# Values of volume per atom, maximum atomic spin moment and band gap for a set of crystals of space group R-3

Below are the volume per atom, maximum atomic spin moment and band gap of 6 crystals of space group R-3, all calculated with r2SCAN in the unnamed plane-wave code.

\begin{tabular}{lrrr}
\hline
crystal & volume per atom (Å³) & max. spin moment of an atom (μB) & band gap (eV) \\
\hline
CoPtCl6 & 20.931 & 2.6 & 1.3 \\
CoPtH6 & 7.130 & 0.9 & 0.0 \\
La2MnCdO6 & 12.903 & 2.6 & 2.5 \\
CoPtF6 & 12.257 & 2.7 & 1.4 \\
MnSnO3 & 12.030 & 4.4 & 0.7 \\
VNiO3 & 9.645 & 1.6 & 0.0 \\
\hline
\end{tabular}

CoPtCl6 has the largest volume per atom in the table, at 20.931 Å³, and CoPtH6 the smallest, at 7.130 Å³. There is a tendency for a larger volume per atom to come with a larger band gap. CoPtCl6 doesn't follow this. Its volume per atom is larger than that of La2MnCdO6 (20.931 Å³ against 12.903 Å³), yet its band gap, 1.3 eV, is smaller than the 2.5 eV of La2MnCdO6.